Band gaps of crystals that contain silicon

Table 1 gives calculated values of band gaps for 11 crystals that contain silicon. The calculations used HSE06 and were run in the unnamed plane-wave code. All calculations start from structures that had been relaxed with PBE. The column of mean atomic masses is derived from the formulas, not from the calculations.

| crystal | structure | mean atomic mass (u) | band gap (eV) |
|---|---|---|---|
| ZrPtSi | Pnma | 105 | 0.0 |
| ZrSiTe | P4/nmm | 82 | 0.0 |
| Ru4SiGe3 | R3 | 81 | 0.6 |
| Si4Ge3Sn | Fmm2 | 56 | 0.8 |
| Si3Ge2 | Imm2 | 46 | 1.0 |
| WSiO5 | I4mm | 42 | 3.1 |
| Si3Ge | C2/m | 39 | 0.9 |
| SiGe2SnO8 | Pmmm | 35 | 3.1 |
| ZrSi5N8 | Pm | 25 | 3.9 |
| SiO2 | rutile | 20 | 7.1 |
| SiC3 | R3m | 16 | 2.4 |

Crystals with a higher mean atomic mass tend to have a smaller band gap. ZrSi5N8 runs against this tendency when compared with SiC3. Its mean atomic mass is higher, with 25 u as opposed to 16 u. Its band gap, however, is larger, with 3.9 eV as opposed to 2.4 eV. Averaged over the 3 crystals that contain oxygen, the band gap is 4.4 eV. For the rest of the table the mean is 1.2 eV.